Crystals of space group R-3m: densities of states near the Fermi level

Below are calculated densities of states near the Fermi level for 6 crystals of space group R-3m. Method: r2SCAN, program: the unnamed code. The geometries used here were relaxed with rVV10 first. Mean atomic mass comes from the formula alone, not from the calculations.

```
crystal  DOS within 0.2 eV of the Fermi level (states/eV per atom)  mean atomic mass (u)
Ge2C3                                                        0.151                  36.3
Si2C3                                                        0.184                  18.4
Sn2C3                                                        0.230                  54.7
GeSb2S4                                                      0.394                  63.5
In3Ge2                                                       0.467                  97.9
Ge2Pb3                                                       0.494                 153.4
```

Crystals with a higher density of states near the Fermi level mostly have a higher mean atomic mass as well, though not in every case. Compare Si2C3 and Ge2C3: Si2C3 has a density of states near the Fermi level of 0.184 states/eV per atom and Ge2C3 one of 0.151 states/eV per atom, so Si2C3 has the higher density of states near the Fermi level. Its mean atomic mass is lower, though: 18.4 u for Si2C3, 36.3 u for Ge2C3. Here one element moves down its group (Si2C3 0.184 states/eV per atom, Ge2C3 0.151 states/eV per atom, Sn2C3 0.230 states/eV per atom), and the density of states near the Fermi level changes direction along the way. Splitting the table: 3 crystals contain carbon, and their mean density of states near the Fermi level is 0.188 states/eV per atom, against 0.452 states/eV per atom for the remaining ones. The density of states near the Fermi level runs from 0.151 states/eV per atom for Ge2C3 up to 0.494 states/eV per atom for Ge2Pb3.